### Calculated density of states near the Fermi level, maximum atomic spin moment, lattice parameter b and density of crystals of space group P2/m

All entries in the table below, the density of states near the Fermi level, maximum atomic spin moment, lattice parameter b and density of 10 crystals of space group P2/m, are results of calculations with rVV10 performed in the unnamed code.

| crystal | DOS within 0.2 eV of the Fermi level (states/eV per atom) | max. spin moment of an atom (μB) | b (Å) | density (g/cm³) |
|---|---|---|---|---|
| VSnAs2Cl2 | 0.56 | 0.829 | 3.3079 | 4.740 |
| CrCuBr4 | 0.47 | 2.869 | 3.7258 | 4.849 |
| CrPtS4 | 0.46 | 2.353 | 3.5494 | 5.654 |
| FePtH4O4 | 0.27 | 3.366 | 3.3878 | 5.837 |
| ZrMoSe4 | 0.61 | 0.467 | 3.5921 | 6.007 |
| TiVTe4 | 0.58 | 1.375 | 3.7669 | 6.189 |
| HfMoTe2Se2 | 0.60 | 0.467 | 3.6767 | 7.360 |
| PtMoSe4 | 0.64 | 0.317 | 3.6090 | 7.541 |
| IrMoSe4 | 0.70 | 1.054 | 3.6302 | 7.689 |
| VPtTe4 | 0.62 | 1.593 | 3.9352 | 7.693 |

On the whole, the maximum atomic spin moment is smaller in crystals whose density of states near the Fermi level is higher, although not in every case. A counterexample is provided by VPtTe4 and VSnAs2Cl2. With a density of states near the Fermi level of 0.62 states/eV per atom, VPtTe4 lies above VSnAs2Cl2 at 0.56 states/eV per atom, but its maximum atomic spin moment, at 1.593 μB, is larger than the 0.829 μB found for VSnAs2Cl2. For IrMoSe4 and ZrMoSe4, the density of states near the Fermi level values are 0.70 states/eV per atom and 0.61 states/eV per atom, respectively, so IrMoSe4 has the higher density of states near the Fermi level. Its maximum atomic spin moment of 1.054 μB is nevertheless larger than the 0.467 μB of ZrMoSe4, which again goes against the tendency. In this set, no crystal exceeds FePtH4O4 in maximum atomic spin moment (3.366 μB), and none falls below PtMoSe4 (0.317 μB).

Not every crystal considered here need be one that can be made. Some exist only on paper, and calculations of this kind cannot settle the question.